# Computed degree of spin polarisation near the Fermi level and formation energy of crystals of space group P-6m2

Listed are 9 crystals of space group P-6m2 with their degree of spin polarisation near the Fermi level and formation energy, all calculated with PBE+D3(BJ) as implemented in VASP.

| crystal | degree of spin polarisation (%) | formation energy (eV/atom) |
|---|---|---|
| VInSe2S2 | 36.9 | −0.405 |
| VBiAs2Cl2 | 55.9 | −0.164 |
| VSbP2Cl2 | 3.8 | −0.319 |
| MoPF | 38.0 | −0.582 |
| TaMnS4 | 30.8 | −0.854 |
| YVTe2Se2 | 19.0 | −0.712 |
| VPSe4 | 9.2 | −0.221 |
| VGaTe4 | 28.2 | −0.075 |
| VInTe2Se2 | 13.1 | −0.201 |

The formation energy of VGaTe4, −0.075 eV/atom, is the highest formation energy listed, while that of TaMnS4, −0.854 eV/atom, is the lowest formation energy. Sorting by formation energy does not bring the degrees of spin polarisation near the Fermi level into any clear order.